Screening sheets that contain selenium by layer spacing, mean nearest-neighbour distance and interlayer binding energy

This screening covered 11 sheets that contain selenium. Their layer spacing, mean nearest-neighbour distance and interlayer binding energy were computed with PET-MAD-S 1.6+D3(BJ) in UPET and are collected in the table.

| crystal | form | layer spacing (Å) | mean nearest-neighbour distance (Å) | binding energy of the two layers (J/m²) |
|---|---|---|---|---|
| Bi2Te2Se | turned 180°, Te over Te | 11.24 | 3.049 | 0.18 |
| BiSbTeSe2 | parallel, Se over Se | 10.82 | 2.891 | 0.18 |
| Sc2Te2Se | turned 180°, Te over Se | 10.56 | 2.784 | 0.22 |
| GaSbSe2S | turned 180°, Se over Sb | 9.21 | 2.620 | 0.38 |
| InSe | turned 180°, Se over a hollow | 8.32 | 2.645 | 0.29 |
| WSe2 | parallel, Se over Se | 7.08 | 2.530 | 0.31 |
| WTeSe | turned 180°, Te over a hollow | 6.84 | 2.603 | 0.43 |
| SnSeS | turned 180°, Se over S | 6.82 | 2.627 | 0.16 |
| ZrSeS | parallel, S over Se | 6.54 | 2.608 | 0.23 |
| SnSe2 | parallel, Se over a deeper Se | 6.19 | 2.711 | 0.28 |
| HfSeS | turned 180°, S over S | 6.05 | 2.584 | 0.33 |

Crystals with a larger mean nearest-neighbour distance tend to have a lower interlayer binding energy, though not without exceptions. The trend has exceptions. Sc2Te2Se has a larger mean nearest-neighbour distance than SnSeS (2.784 Å against 2.627 Å), yet its interlayer binding energy, 0.22 J/m², is higher than that of SnSeS, 0.16 J/m². SnSeS and WTeSe mark the lower and upper limits of the interlayer binding energy, with 0.16 J/m² and 0.43 J/m² respectively.